Using Quantum ESPRESSO with PBEsol, I obtained minimum optical phonon frequency, maximum zone-centre phonon frequency without LO shift and c-axis lattice thermal conductivity at 300 K for 8 crystals that contain nitrogen. These are listed in the table. The column with the mean atomic mass comes from the formulas, not from the calculations.

```
crystal,structure,mean atomic mass (u),min. optical phonon at Γ (cm⁻¹),"max. phonon at Γ, no LO shift (cm⁻¹)",c-axis lattice thermal conductivity at 300 K (W/(m K))
MoN2,P6_3/mmc,41,161.8,1142.5,138.6
AlBN2,R3m,16,301.0,1023.6,39.6
AlBAsN,R3m,32,151.8,863.8,86.7
Ga3AlN4,R-3m,37,117.0,709.0,7.1
Li6NCl3,P-3m1,16,86.3,669.1,1.7
GaInN2,P3m1,53,105.0,647.0,64.6
Sr2HgN2,I4/mmm,81,86.5,606.7,9.2
ScInN2,P3m1,47,121.9,562.1,40.6
```

On the whole, a higher minimum optical phonon frequency goes with a higher maximum zone-centre phonon frequency without LO shift in this table. This does not hold for ScInN2 and Li6NCl3. Although ScInN2 has the higher minimum optical phonon frequency (121.9 cm⁻¹ against 86.3 cm⁻¹), its maximum zone-centre phonon frequency without LO shift of 562.1 cm⁻¹ is lower than that of Li6NCl3, 669.1 cm⁻¹. I find the highest maximum zone-centre phonon frequency without LO shift for MoN2 (1142.5 cm⁻¹) and the lowest for ScInN2 (562.1 cm⁻¹).